# A table of minimum direct gap and effective electron mass for crystals that contain oxygen

Using VASP 6.6.1 with AK13, the minimum direct gap and effective electron mass were calculated for 8 crystals that contain oxygen. The table below shows what came out. The crystal structures used here were relaxed beforehand with a different method, HSE06. We should keep in mind that the mean atomic mass is not a calculated result. It is simply read off from the formula.

```
crystal	structure	minimum direct gap (eV)	mean atomic mass (u)	electron mass (mₑ)
CaPb2O5	C2/c	1.18	67	0.362
BaSrScBiO6	R3	2.52	57	0.582
CaGe2O5	C2/c	3.85	33	0.440
BaSrScSbO6	R3	4.16	49	0.578
HfO2	P4_2/nmc	5.50	70	0.915
MgSiO3	Cmcm	6.58	20	0.444
CaSi2O5	C2/c	6.89	22	0.560
MgSiO3	R-3	8.15	20	0.472
```

Among these crystals, the minimum direct gap is largest for MgSiO3 (R-3), where it reaches 8.15 eV. It is smallest for CaPb2O5, at 1.18 eV. In this table, a larger minimum direct gap mostly comes with a lower mean atomic mass. We should read this as a tendency, since not every pair of crystals follows it. HfO2 does not follow this pattern. Its minimum direct gap of 5.50 eV is larger than the 2.52 eV of BaSrScBiO6, yet its mean atomic mass, 70 u, is higher than that of BaSrScBiO6 (57 u).